Listed below are 11 elemental crystals, each with its product of resistivity and mean free path, density of states near the Fermi level and mean nearest-neighbour distance, all calculated with optB86b-vdW as implemented in VASP.

| crystal | resistivity × mean free path (×10⁻¹⁶ Ω m²) | DOS within 0.2 eV of the Fermi level (states/eV per atom) | mean nearest-neighbour distance (Å) |
|---|---|---|---|
| Hf (fcc) | 5.987 | 1.444 | 3.14 |
| Hf (hcp) | 13.656 | 0.792 | 3.11 |
| Ti (fcc) | 5.306 | 1.679 | 2.88 |
| Sn (I4_1/amd) | 8.447 | 0.485 | 3.05 |
| Cu (fcc) | 6.653 | 0.297 | 2.55 |
| Os (hcp) | 5.519 | 0.612 | 2.69 |
| Zr (fcc) | 5.736 | 1.462 | 3.17 |
| Ag (fcc) | 8.440 | 0.266 | 2.89 |
| Hf (bcc) | 5.322 | 1.804 | 3.04 |
| Pb (bcc) | 7.597 | 0.589 | 3.42 |
| Mo (bcc) | 5.907 | 0.631 | 2.72 |

The table shows a broad inverse tendency: where the product of resistivity and mean free path is larger, the density of states near the Fermi level is usually lower. Hf (hcp) departs from this tendency. Its product of resistivity and mean free path is larger than that of Cu (13.656 ×10⁻¹⁶ Ω m² against 6.653 ×10⁻¹⁶ Ω m²), yet its density of states near the Fermi level is higher (0.792 states/eV per atom against 0.297 states/eV per atom).